We calculated the maximum gap near the Fermi level and defect formation energy of 6 point defects in crystals that contain thallium with r2SCAN in GPAW 26.7.0. The table collects the results.

```
crystal	crystal structure	defect	max. gap near the Fermi level (eV)	defect formation energy (eV)
YTlS2	R-3m	Cu interstitial, cell of 29 atoms	1.8	1.97
NaTlO2	R-3m	Cu interstitial, cell of 29 atoms	0.5	2.40
Ba2TlPCl2	P-6m2	Tl-on-Ba antisite, cell of 24 atoms	0.4	2.12
TlPbI3	Cmcm	I vacancy (site 2 of 2), cell of 29 atoms	1.1	2.70
InTlTe2	I4/mcm	In-on-Tl antisite, cell of 32 atoms	0.8	0.42
Tl3AsSe3	R3m	As-on-Se antisite, cell of 28 atoms	0.4	1.67
```

The defect formation energy and the maximum gap near the Fermi level show no clear relation in this table. The defects are neutral, and their energies refer to atoms exchanged with the pure elements.